Table of effective electron mass and minimum direct gap for crystals of space group I-4

The table lists the effective electron mass and minimum direct gap of 8 crystals of space group I-4, calculated with r2SCAN in VASP. Before these calculations, each structure was relaxed with PBEsol. The column for mean atomic mass is derived from the formula alone.

| crystal | mean atomic mass (u) | electron mass (mₑ) | minimum direct gap (eV) |
|---|---|---|---|
| NaH2N | 9.75 | 0.49 | 2.571 |
| HfSiSn2O8 | 47.67 | 0.35 | 3.063 |
| LiH2N | 5.74 | 0.55 | 4.146 |
| YV2BiO8 | 43.98 | 2.32 | 2.723 |
| HfGe2SnO8 | 47.54 | 0.31 | 3.099 |
| KH2N | 13.78 | 0.59 | 2.220 |
| BaMgWMoO8 | 47.45 | 1.73 | 3.701 |
| LiLaW2Se8 | 95.44 | 0.87 | 0.587 |

- Knowing the effective electron mass of a crystal in this table says little about its minimum direct gap.
- Moving one element down its group gives LiH2N 0.55 mₑ, NaH2N 0.49 mₑ, KH2N 0.59 mₑ. The effective electron mass changes direction along the way.
- The effective electron mass is largest for YV2BiO8 (2.32 mₑ) and smallest for HfGe2SnO8 (0.31 mₑ).